# Calculated substitution energy and density of states near the Fermi level of chromium-doped crystals

The table below lists the substitution energy and density of states near the Fermi level of 12 chromium-doped crystals, all calculated with PBEsol in VASP 6.6.1.

| crystal | crystal structure | defect | substitution energy (eV) | DOS within 0.4 eV of the Fermi level (states/eV per atom) |
|---|---|---|---|---|
| TiIrO4 | P-42_1m | Cr-doped, cell of 24 atoms | 3.271 | 0.396 |
| TiAs | NiAs type | Cr-doped, −0.8% biaxial strain in the (0001) plane, cell of 36 atoms | 1.762 | 0.767 |
| Mg2VO4 | spinel | Cr-doped, cell of 28 atoms | 1.686 | 0.358 |
| VO2 | P4_2/mnm | Cr-doped, cell of 24 atoms | 1.288 | 0.505 |
| LaFeSi | P4/nmm | Cr-doped, cell of 24 atoms | 1.050 | 0.860 |
| MnPd2 | Pnma | Cr-doped, cell of 24 atoms | 0.565 | 0.632 |
| MnGaCo2 | Heusler | Cr-doped, cell of 32 atoms | 0.477 | 0.755 |
| W3Mo2 | I4/mmm | Cr-doped, cell of 25 atoms | 0.361 | 0.547 |
| HfWN2 | P-6m2 | Cr-doped, cell of 36 atoms | 0.347 | 0.240 |
| Fe2Co3Ge | P-3m1 | Cr-doped, cell of 36 atoms | 0.119 | 0.932 |
| WB2 | P6_3/mmc | Cr-doped, cell of 48 atoms | −0.141 | 0.287 |
| CoO | R-3m | Cr-doped, cell of 28 atoms | −1.667 | 0.837 |

The substitution energy ranges from −1.667 eV for Cr-doped CoO up to 3.271 eV for Cr-doped TiIrO4. A plot of the density of states near the Fermi level against the substitution energy would show the points scattered without a clear trend. A mean substitution energy of −0.357 eV is found for the 3 crystals that contain cobalt, against 1.132 eV for all the others. We treat every defect as neutral and compute its energy for atoms exchanged with the pure elements.